# Defect formation energy, maximum gap near the Fermi level and outward shift of the neighbours for a set of hafnium vacancies

The table below lists the defect formation energy, maximum gap near the Fermi level and outward shift of the neighbours of 6 hafnium vacancies, all calculated at the r2SCAN level with the unnamed plane-wave code.

| crystal | crystal structure | defect | defect formation energy (eV) | max. gap near the Fermi level (eV) | mean outward shift of neighbours (Å) |
|---|---|---|---|---|---|
| HfTiSe4 | Pc | Hf vacancy, cell of 23 atoms | 6.03 | 0.473 | 0.107 |
| Hf2SeS3 | – | Hf vacancy (next to 5 S and 1 Se), sheet, cell of 35 atoms | 7.48 | 1.735 | -0.303 |
| Zr2HfSiO8 | Cmmm | Hf vacancy, cell of 47 atoms | 15.72 | 2.270 | 0.162 |
| Zr2HfTiO8 | I-4 | Hf vacancy, cell of 47 atoms | 17.23 | 2.375 | 0.006 |
| BaSrHf2O6 | Cmmm | Hf vacancy, cell of 29 atoms | 17.74 | 3.481 | 0.113 |
| ScHfTaO6 | P4_2nm | Hf vacancy, cell of 35 atoms | 17.76 | 2.924 | 0.210 |

On the whole, crystals with a higher defect formation energy also have a larger maximum gap near the Fermi level, though the tendency is not without exceptions. Compare the Hf vacancy in ScHfTaO6 with the Hf vacancy in BaSrHf2O6: the defect formation energy is higher for the Hf vacancy in ScHfTaO6 (17.76 eV, against 17.74 eV), whereas the maximum gap near the Fermi level is smaller (2.924 eV, against 3.481 eV).